Calculated values: band gaps of crystals that contain gallium

Below are 10 crystals that contain gallium with their band gaps. The values come from calculations with optB86b-vdW, run in VASP 6.6.1. The geometries come from an earlier relaxation with r2SCAN. Unlike the other values, the mean atomic mass follows directly from the formula.

| crystal | structure | mean atomic mass (u) | band gap (eV) |
|---|---|---|---|
| Ga2In3As5 | Imm2 | 85.9 | 0.000 |
| Al2GaIn5S8 | C2 | 59.6 | 0.000 |
| ZnGaAuSe3 | Cm | 94.8 | 0.000 |
| Na9Ga4 | Cmcm | 37.4 | 0.000 |
| Al3Ga5As8 | Cm | 64.3 | 0.785 |
| Ga3AsP2 | P3m1 | 57.7 | 1.152 |
| ScGaN2 | P3m1 | 35.7 | 2.123 |
| Sc3Al3Ga5BN12 | P31m | 31.0 | 2.375 |
| ZnAlGaO4 | I-4 | 32.3 | 2.708 |
| ZnAlGaS4 | I-4 | 41.5 | 2.890 |

Most pairs of crystals follow one pattern. The one with the larger band gap has the lower mean atomic mass. This does not hold for Al3Ga5As8 and Na9Ga4. Al3Ga5As8 has the larger band gap of the two, 0.785 eV against 0.000 eV. Its mean atomic mass of 64.3 u is higher than the 37.4 u of Na9Ga4. Averaged over the 5 crystals that contain aluminium, the band gap is 1.752 eV. For the others it is 0.655 eV.